### Computed maximum shift of a host atom, gap between filled and empty levels and outward shift of the neighbours: point defects in crystals that contain molybdenum

The table lists maximum shift of a host atom, gap between filled and empty levels and outward shift of the neighbours for 12 point defects in crystals that contain molybdenum, calculated with PBE+D3(BJ) in the unnamed plane-wave code.

```
crystal	crystal structure	defect	max. shift of a host atom (Å)	gap between filled and empty levels (eV)	mean outward shift of neighbours (Å)
WMo3Se6S2	Cm	Mo vacancy (site 3 of 3), cell of 23 atoms	0.52	0.025	0.0
WMoO4	P-6m2	Mo vacancy, cell of 23 atoms	0.14	0.000	0.1
Mo4Te3S5	P3m1	S vacancy (site 4 of 5), cell of 35 atoms	0.10	0.000	0.0
WMoSe2S2	P3m1	S vacancy (site 1 of 4), cell of 35 atoms	0.09	0.055	0.0
Mo2TeSe3	P3m1	Se vacancy (site 3 of 3), −1.5% biaxial strain in the (0001) plane, cell of 23 atoms	0.08	0.187	-0.1
Mo4Se5S3	Cm	Se vacancy (site 5 of 5), cell of 23 atoms	0.07	0.207	0.0
WMo3Se4S4	Cm	Se vacancy (site 4 of 4), cell of 23 atoms	0.06	0.166	0.0
WMo3Se3S5	Pm	Se vacancy (next to 2 Mo and 1 W), cell of 23 atoms	0.06	0.358	0.0
Mo4SeS7	P3m1	Se vacancy, cell of 47 atoms	0.06	0.225	0.0
W3MoS8	Imm2	S vacancy (site 1 of 4), cell of 23 atoms	0.05	0.435	0.0
Mo4TeSe4S3	Cm	Se-on-S antisite (site 3 of 3), cell of 24 atoms	0.02	0.574	0.0
WMo3Se8	P-6m2	W-on-Mo antisite (site 1 of 2), cell of 48 atoms	0.00	0.760	0.0
```

Crystals with a larger gap between filled and empty levels mostly have a smaller maximum shift of a host atom. The Se vacancy in Mo4Se5S3 does not fit this trend. Its gap between filled and empty levels is larger than that of the Se vacancy in WMo3Se4S4 (0.207 eV against 0.166 eV), yet its maximum shift of a host atom is larger (0.07 Å against 0.06 Å).